## Films that contain molybdenum: surface energy, work function and density of states near the Fermi level

The table covers 10 films that contain molybdenum. Their surface energy, work function and density of states near the Fermi level were obtained from calculations with PBE in the unnamed plane-wave code.

| crystal | crystal structure | film | surface energy (J/m²) | work function (eV) | DOS within 0.2 eV of the Fermi level (states/eV per atom) |
|---|---|---|---|---|---|
| HfMoN2(11-20) | P-6m2 | 7.3 Å | 1.160 | 3.19 | 0.34 |
| MoSiGe(100) | Pmn2_1 | 5.1 Å | 1.935 | 4.57 | 0.64 |
| VWMoSi6(100) | Fmm2 | 4.5 Å | 2.078 | 4.47 | 0.73 |
| WMoC(100) | I-4m2 | 8.6 Å | 2.234 | 4.32 | 0.63 |
| W2MoSi6(010) | Fmmm | 15.7 Å | 2.439 | 4.50 | 0.35 |
| NbMoN2(11-20) | P3m1 | 4.4 Å | 2.465 | 3.78 | 0.64 |
| TiNbMo2(010) | Imm2 | 6.7 Å | 2.482 | 4.50 | 1.37 |
| NbMo(010) | Cmmm | 6.9 Å | 2.536 | 4.64 | 1.05 |
| VNi4Mo(110) | C2/m | 7.4 Å | 2.819 | 4.58 | 1.09 |
| W5Mo(010) | Cmmm | 6.8 Å | 3.267 | 4.83 | 0.94 |

Crystals with a higher surface energy tend to have a higher density of states near the Fermi level as well. W5Mo(010) and TiNbMo2(010) do not follow this: W5Mo(010) has the higher surface energy (3.267 J/m² against 2.482 J/m²), but its density of states near the Fermi level is lower (0.94 states/eV per atom against 1.37 states/eV per atom).

W5Mo(010) marks the upper end of the surface energy range with 3.267 J/m², and HfMoN2(11-20) the lower end with 1.160 J/m². With almost equal surface energies, 2.439 J/m² and 2.482 J/m², W2MoSi6(010) and TiNbMo2(010) still differ clearly in density of states near the Fermi level: 0.35 states/eV per atom against 1.37 states/eV per atom.